### Calculated electron affinity and band gap of films that contain oxygen

We consider here 7 films that contain oxygen, whose electron affinity and band gap were computed with revPBE in VASP 6.6.1 and are listed in the table that follows. All structures had been relaxed beforehand at the PBEsol level.

```
crystal         crystal structure    film  electron affinity (eV)  band gap (eV)
LaTaO4(001)                P2_1/c   3.8 Å                     1.5            4.2
YAlO3(100)                   Pnma   5.3 Å                     2.3            3.3
CaLi2SiO4(100)              I-42m  12.6 Å                     2.6            4.1
HfSnO4(010)                P2_1/m   6.9 Å                     3.8            2.9
TiO2(001)                  rutile   5.9 Å                     3.9            2.7
GaInO3(0001)                  R-3  18.8 Å                     4.2            1.8
HfSiO4(010)                  Cmmm   9.8 Å                     5.5            1.1
```

There is a general tendency for the electron affinity to be smaller in those crystals whose band gap is larger. The tendency does not hold for CaLi2SiO4(100) and YAlO3(100). Although the band gap of CaLi2SiO4(100) is larger (4.1 eV as against 3.3 eV), its electron affinity of 2.6 eV is larger than the 2.3 eV of YAlO3(100). At 5.5 eV, the electron affinity of HfSiO4(010) is the largest in the table, whereas that of LaTaO4(001), at 1.5 eV, is the smallest.